This brief collects calculated values of band gap and birefringence for 7 crystals of three elements. All calculations were done with PBE in Quantum ESPRESSO 7.5. These calculations start from structures that had already been relaxed with LDA.

```
crystal,structure,band gap (eV),"birefringence, extraordinary less ordinary index"
HfSiO4,I-4m2,4.245,0.038
Na3ClO,Pm-3m,2.345,0.000
Rb2TeCl6,Fm-3m,2.319,0.000
SrTiO3,P4mm,1.952,-0.001
BaTiO3,P4mm,1.914,-0.077
CaTiO3,P4mm,2.259,-0.110
KNbO3,P4mm,1.657,-0.133
```

Among these crystals, HfSiO4 has the highest birefringence (0.038) and KNbO3 the lowest (-0.133). On the whole, the birefringence and the band gap rise together: a higher birefringence mostly goes with a larger band gap. The trend does not hold for SrTiO3 and CaTiO3. Although SrTiO3 has a higher birefringence (-0.001 versus -0.110), its band gap is smaller, at 1.952 eV compared with 2.259 eV. The birefringence changes direction along the group series CaTiO3 -0.110, SrTiO3 -0.001, BaTiO3 -0.077.